I have now computed surface energy and mean nearest-neighbour distance for 9 films with (100) faces with PET-OMAD-S, running UPET, and the results are collected in the following table.

```
crystal         crystal structure    film  surface energy (J/m²)  mean nearest-neighbour distance (Å)
TaWMo(100)                   Fmm2   6.4 Å                   3.66                                 2.59
Ta5NbC6(100)                 C2/m  14.2 Å                   3.47                                 2.17
Hf2Ta3(100)                  C2/m  13.8 Å                   1.88                                 2.79
RuSb2(100)                   Pnnm  15.0 Å                   1.75                                 2.58
Sr2ZrTiO6(100)               I4/m  11.2 Å                   1.07                                 2.04
BaNiS2(100)                P4/nmm   8.8 Å                   0.70                                 2.42
Ag2GeO3(100)                 Pmmn   7.6 Å                   0.66                                 1.88
TaNbO5(100)                Pmn2_1   3.8 Å                   0.61                                 1.85
CsPbBr3(100)               I4/mcm  16.2 Å                   0.12                                 3.03
```

The values of mean nearest-neighbour distance do not follow the surface energy in any obvious way.